Crystals that contain cobalt: maximum instantaneous d-shell moment, maximum lasting d-shell moment and Sommerfeld coefficient

Here are 14 crystals that contain cobalt with their maximum instantaneous d-shell moment, maximum lasting d-shell moment and Sommerfeld coefficient. The values come from PBEsol+DMFT calculations run in w2dynamics. Structural relaxation was done separately, with PBEsol, before any of these values were calculated. The DMFT results are for the paramagnetic state at 600 K. The mean atomic mass column comes straight from the formula, not from the calculations.

| crystal | structure | max. instantaneous moment of a d shell (μB) | max. lasting moment of a d shell (μB) | Sommerfeld coefficient γ (mJ/(K²·mol of atoms)) | mean atomic mass (u) |
|---|---|---|---|---|---|
| CoAg | P4/mmm | 1.868 | 1.668 | 57.251 | 83 |
| CoNi7 | Fm-3m | 1.781 | 1.354 | 22.263 | 59 |
| CoNiPt4 | P4/mmm | 1.792 | 1.305 | 11.407 | 150 |
| CoNi | R-3m | 1.635 | 0.868 | 15.732 | 59 |
| CoCN2 | P6_3/mmc | 1.327 | 0.288 | 1.146 | 25 |
| CoNi4 | C2/m | 1.708 | 1.141 | 21.363 | 59 |
| CoPt2 | I4/mmm | 1.797 | 1.314 | 15.304 | 150 |
| CdCo6Hg2Si3 | Cmmm | 1.337 | 0.193 | 2.004 | 79 |
| Co8Pt | I4/mmm | 1.619 | 0.748 | 12.602 | 74 |
| LiCo2Si | Heusler | 1.332 | 0.104 | 1.187 | 38 |
| Co3Ni4Pt | P2/m | 1.713 | 1.118 | 20.075 | 76 |
| Fe5Co | P-62m | 1.872 | 0.395 | 4.565 | 56 |
| CoPb | P6/mmm | 1.419 | 0.290 | 1.899 | 133 |
| Co5B2 | C2/c | 1.517 | 0.514 | 8.333 | 45 |

Of all the crystals listed, CoAg has the largest Sommerfeld coefficient and CoCN2 the smallest Sommerfeld coefficient: 57.251 mJ/(K²·mol of atoms) and 1.146 mJ/(K²·mol of atoms), respectively. Crystals with a larger Sommerfeld coefficient mostly have a larger maximum lasting d-shell moment as well, though not in every case. It doesn't hold for CoNi and CoNiPt4. With 15.732 mJ/(K²·mol of atoms) against 11.407 mJ/(K²·mol of atoms), CoNi has the larger Sommerfeld coefficient of the two, yet its maximum lasting d-shell moment (0.868 μB) is smaller than that of CoNiPt4 (1.305 μB).